## Results on band gaps for crystals of space group Pm

For 8 crystals of space group Pm, the band gaps have been calculated with PBEsol, using Quantum ESPRESSO. The results are collected in the table below. The column for mean atomic mass requires no calculation, since it is determined by the formula.

```
crystal     mean atomic mass (u)  band gap (eV)
K2S2ClO4F                  26.08           1.79
Zn3CdS4                    54.60           1.68
YAlN2                      35.98           0.95
AlGaIn6P8                  64.59           0.73
Ti3TaNbRu5                 92.28           0.00
CoPtSi                     94.03           0.00
Zr2HfTiN2                  72.80           0.00
CoPtRu6Si8                 67.82           0.00
```

Where the mean atomic mass is higher, the band gap is usually smaller. The comparison of Zn3CdS4 with YAlN2 runs against this tendency. Although the mean atomic mass of Zn3CdS4 is higher, at 54.60 u compared with 35.98 u, its band gap of 1.68 eV is larger than the 0.95 eV of YAlN2.

Band gaps calculated with PBEsol are usually smaller than measured ones.